## Data brief: defect formation energy, outward shift of the neighbours and gap between filled and empty levels of tungsten vacancies

The table lists defect formation energy, outward shift of the neighbours and gap between filled and empty levels for 7 tungsten vacancies. All values were calculated with PBEsol in GPAW.

\begin{tabular}{lrrrrr}
\hline
crystal & crystal structure & defect & defect formation energy (eV) & mean outward shift of neighbours (Å) & gap between filled and empty levels (eV) \\
\hline
WSi2 & P6\_222 & W vacancy, cell of 26 atoms & 2.2 & -0.1 & 0.000 \\
W2SnSe2S4 & – & W vacancy (next to 3 S and 3 Se), sheet, cell of 26 atoms & 4.6 & 0.1 & 0.366 \\
W3SeS5 & – & W vacancy (next to 5 S and 1 Se), sheet, cell of 26 atoms & 6.8 & 0.0 & 0.054 \\
WMo2S6 & – & W vacancy, sheet, cell of 35 atoms & 7.5 & 0.0 & 0.111 \\
Cr2WSi6 & C222 & W vacancy, cell of 35 atoms & 2.6 & -0.1 & 0.000 \\
WMoO6 & P4cc & W vacancy, cell of 31 atoms & 18.7 & 0.0 & 0.000 \\
WSeS & – & W vacancy, sheet, cell of 35 atoms & 6.2 & 0.0 & 0.138 \\
\hline
\end{tabular}

Mean gap between filled and empty levels: 0.167 eV for the 4 crystals that contain sulfur, 0.000 eV for all others. The trend is positive. A larger gap between filled and empty levels usually comes with a larger outward shift of the neighbours.

All defects are in the neutral state. Energies are given for exchange of atoms with the pure elements.